Young's modulus, elastic constant C44, elastic constant C33 and longitudinal speed of sound for a set of crystals that contain magnesium

Here you find 11 crystals that contain magnesium with their Young's modulus, elastic constant C44, elastic constant C33 and longitudinal speed of sound, all calculated with PET-MAD-S 1.6 using UPET 0.3.1.

```
crystal             Young's modulus (GPa)  C44 (GPa)  C33 (GPa)  longitudinal speed of sound (km/s)
Mg3Te2Se (P3m1)                      39.1         13       68.0                               4.014
Mg2CdTe2Se (P3m1)                    39.2         13       70.2                               3.717
Cs2Mg2SbP (P4mm)                     38.6         14       26.5                               3.255
Mg2InAgSe4 (I-42m)                   40.9         22       57.7                               3.868
MgCd2HgSe4 (I-42m)                   42.1         22       60.5                               3.491
MgZn4Te5 (I-4m2)                     55.3         28       63.8                               3.738
Mg2GaAgS4 (I-42m)                    54.8         28       72.3                               5.134
MgCu2Se2 (P-4m2)                     69.4         33       80.5                               4.359
Mg2GeSnAs4 (I-4)                     65.2         35       69.1                               4.528
RbNaMg2F6 (P4/mmm)                  116.6         40      149.0                               6.259
MgO (wurtzite)                      117.2         63      109.9                               7.812
```

I see a tendency for elastic constant C44 and Young's modulus to go up together, with some exceptions. Not every pair fits. The Young's modulus of Cs2Mg2SbP is lower than that of Mg2CdTe2Se (38.6 GPa against 39.2 GPa), although the elastic constant C44 of Cs2Mg2SbP is higher (14 GPa against 13 GPa). No crystal in the table has a Young's modulus above that of MgO (117.2 GPa) or below that of Cs2Mg2SbP (38.6 GPa). The 5 crystals that contain selenium have a mean Young's modulus of 46.1 GPa. For the others the mean is 74.6 GPa.